Calculations with SevenNet-l3i5 in SevenNet 0.13.0 provided the Young's modulus, mean nearest-neighbour distance and bulk modulus of 18 crystals of three elements, which are listed in the table below.

```
crystal	structure	Young's modulus (GPa)	mean nearest-neighbour distance (Å)	bulk modulus (GPa)
CoNiPt4	P4/mmm	225	2.598	217
Zn5HgTe6	P3m1	46	2.694	42
ZrCo6Mo	Pmm2	116	2.460	175
TiIn3N4	Pm-3m	203	2.295	194
CaAl2Ga2	C2/m	34	2.713	55
ScIn3O6	R3	162	2.128	156
Ta6Si2B	P-62m	239	2.570	213
Ga2InP3	P6_3mc	88	2.423	63
Ni2SiGe	P2_1/m	125	2.321	163
HfTaSi	Ima2	169	2.662	166
NbSeF2	P4/mmm	105	2.183	98
Na2ZnTe2	P2_1/c	20	2.849	20
GePb2C	Cm	38	2.481	45
Al3Co2Ag2	Cm	72	2.463	104
ZnCdO2	Pmc2_1	74	2.059	112
Co4Cu3Ag	I4/mmm	154	2.548	179
La9Pd2Pt4	P1	17	2.989	50
ZnCd2F6	P-3m1	53	2.250	94
```

Crystals with a higher Young's modulus tend to have a higher bulk modulus as well. The comparison of ScIn3O6 with ZrCo6Mo departs from the trend: the Young's modulus is 162 GPa for ScIn3O6 and 116 GPa for ZrCo6Mo, but the bulk modulus is 156 GPa and 175 GPa, so ScIn3O6 has the lower value. A further exception is Zn5HgTe6 against CaAl2Ga2: its Young's modulus is higher (46 GPa against 34 GPa), yet its bulk modulus is lower (42 GPa against 55 GPa).